Calculation setup: PBEsol, code unnamed. The table gives maximum shift of a host atom, defect formation energy and outward shift of the neighbours for 7 point defects in crystals that contain indium.

```
crystal     crystal structure                                                       defect  max. shift of a host atom (Å)  defect formation energy (eV)  mean outward shift of neighbours (Å)
In2AsP                    R3m           As-on-In antisite (next to 4 As), cell of 32 atoms                          0.025                         1.565                                 -0.02
Sc2Al2InN5                R3m                                 In vacancy, cell of 39 atoms                          0.114                         4.195                                  0.08
GaInAg2Se4                I-4            In-on-Ag antisite (site 2 of 2), cell of 32 atoms                          0.121                         0.934                                  0.08
In2O3                    Pbcn                    O vacancy (site 1 of 2), cell of 39 atoms                          0.150                         3.735                                 -0.01
In4PN3                  P-43m                                  P vacancy, cell of 31 atoms                          0.230                         0.935                                 -0.23
In6As5P                  P3m1                   As vacancy (site 2 of 5), cell of 35 atoms                          0.462                         2.453                                 -0.33
GaInSe2                     –  Se vacancy (next to 1 Ga and 2 In), sheet, cell of 47 atoms                          0.513                         1.675                                 -0.11
```

Maximum shift of a host atom and outward shift of the neighbours run against each other here: a larger maximum shift of a host atom mostly comes with a smaller outward shift of the neighbours. Compare the In-on-Ag antisite in GaInAg2Se4 with the As-on-In antisite in In2AsP: maximum shift of a host atom 0.121 Å against 0.025 Å, so the In-on-Ag antisite in GaInAg2Se4 has the larger maximum shift of a host atom. Its outward shift of the neighbours, 0.08 Å, is still larger than the -0.02 Å of the As-on-In antisite in In2AsP.

Only neutral defects are considered, and their energies take the pure elements as the source and sink of atoms.